The table lists the band gap and density of 12 crystals that contain rubidium, calculated with PBEsol in GPAW 26.7.0.

| crystal | structure | band gap (eV) | density (g/cm³) |
|---|---|---|---|
| RbMgF3 | cubic perovskite | 7.1 | 4.13 |
| Rb2KScF6 | I4/m | 6.7 | 3.41 |
| Cs2RbInF6 | Fm-3m | 5.4 | 4.60 |
| Rb2TiF6 | P-3m1 | 5.0 | 3.85 |
| RbKCl2 | R-3m | 5.0 | 2.50 |
| RbZnBr3 | P6_3/mmc | 3.0 | 4.40 |
| Rb2PtS2 | Immm | 1.2 | 5.57 |
| Rb2AgBiBr6 | Fm-3m | 1.0 | 4.63 |
| Rb2Ti2Cu2PN3 | Fmm2 | 0.6 | 4.24 |
| CsRbSnI2Br4 | I-4m2 | 0.6 | 4.51 |
| RbNaTa4O12 | F-43m | 0.0 | 5.91 |
| Rb2Zn3GeAs4 | C222 | 0.0 | 5.10 |

Crystals with a higher density tend to have a smaller band gap, though not without exception. One exception is RbMgF3 compared with RbKCl2. Its density of 4.13 g/cm³ exceeds the 2.50 g/cm³ of RbKCl2, while its band gap of 7.1 eV is larger than the 5.0 eV of RbKCl2.

The density ranges from 2.50 g/cm³ for RbKCl2 to 5.91 g/cm³ for RbNaTa4O12. For Cs2RbInF6 and CsRbSnI2Br4, the density hardly differs (4.60 g/cm³ against 4.51 g/cm³), whereas the band gap differs markedly (5.4 eV against 0.6 eV). Whether each of these crystals can actually be made is not shown by such calculations, and some exist only on paper.